I ran PBE calculations in SIESTA for 15 crystals of space group R-3m that contain sulfur, and the table gives their minimum direct gaps. Mean atomic masses are taken from the formulas and are not calculated results.

```
crystal   mean atomic mass (u)  minimum direct gap (eV)
KYS2                     48.03                      3.0
SrMgS2                   44.01                      3.0
KLuS2                    69.55                      3.1
CsLaS2                   83.98                      2.6
Pb5SeS4                 124.32                      0.5
BaHgS2                  100.51                      2.7
LiBiS2                   70.01                      1.4
YTlS2                    89.35                      2.6
CdPb3S4                 107.78                      0.8
NaBiS2                   74.02                      1.6
Mg2SeS                   39.91                      2.6
NaLuS2                   65.52                      3.2
AgBiS2                   95.24                      1.1
Pb7Se3S4                129.68                      0.5
SnPb6S7                 113.31                      0.4
```

Crystals with a higher mean atomic mass mostly have a smaller minimum direct gap. The tendency does not hold for BaHgS2 and LiBiS2. With 100.51 u against 70.01 u, BaHgS2 has the higher mean atomic mass, but its minimum direct gap, 2.7 eV, is larger than that of LiBiS2, 1.4 eV. KLuS2 and Mg2SeS likewise do not follow the tendency. With 69.55 u against 39.91 u, KLuS2 has the higher mean atomic mass, while its minimum direct gap, 3.1 eV, is larger than the 2.6 eV of Mg2SeS.